Films that contain germanium: density of states near the Fermi level, mean nearest-neighbour distance and work function

Below are 17 films that contain germanium. The columns give their density of states near the Fermi level, mean nearest-neighbour distance and work function. These values come from PBEsol calculations in Quantum ESPRESSO.

```
crystal            crystal structure                     film  DOS within 0.2 eV of the Fermi level (states/eV per atom)  mean nearest-neighbour distance (Å)  work function (eV)
ZrGe(001)                  rock salt                   10.8 Å                                                      0.229                                 2.67               4.386
CoNiGe2(010)                  Pmc2_1                   17.6 Å                                                      0.369                                 2.30               4.488
PdPtSiGe(100)                 Pmn2_1                    7.2 Å                                                      0.391                                 2.40               4.771
Pd2SiGe(100)                  Pmn2_1                    3.4 Å                                                      0.416                                 2.33               4.773
CoNiSi2Ge2(11-20)               R-3m                    3.9 Å                                                      0.457                                 2.28               4.575
NiPtGe2(100)                  Pmn2_1                    7.2 Å                                                      0.473                                 2.38               4.771
TiSiGe(010)                     C2/c                   16.7 Å                                                      0.484                                 2.55               4.591
LaAlGe(110)                        –   8 Å, Al at the surface                                                      0.500                                 2.69               3.626
TiNbSi3Ge(100)                    C2                    4.2 Å                                                      0.510                                 2.56               4.470
CaPd2Ge2(100)                 I4/mmm                    6.4 Å                                                      0.547                                 2.57               3.994
GeSn2Pb3(010)                   Imm2                    7.0 Å                                                      0.632                                 2.85               4.497
RuGe2(111)                         –  14 Å, Ge at the surface                                                      0.648                                 2.49               4.685
TiGe2(100)                      Fddd                    3.8 Å                                                      0.674                                 2.52               4.062
CoPdGe2(100)                  Pmn2_1                    5.1 Å                                                      0.699                                 2.34               4.635
Hf2Ge(101)                    I4/mcm                    8.2 Å                                                      0.725                                 2.74               3.657
Ni3Ge2(11-20)                  P-6m2                    3.9 Å                                                      0.885                                 2.36               4.791
Hf3Ge2(100)                   P4/mbm                    7.1 Å                                                      1.074                                 2.68               3.976
```

The work function ranges from 3.626 eV to 4.791 eV. The low end is LaAlGe(110). The high end is Ni3Ge2(11-20). The work function mostly falls as the mean nearest-neighbour distance grows. A few crystals may break this pattern. Compare PdPtSiGe(100) with CoNiGe2(010). The mean nearest-neighbour distance is larger for PdPtSiGe(100), at 2.40 Å against 2.30 Å. The work function of PdPtSiGe(100), 4.771 eV, is nevertheless larger than that of CoNiGe2(010), 4.488 eV. Among the crystals here, 4 contain nickel. For these, the work function averages 4.656 eV. For all others it averages 4.317 eV.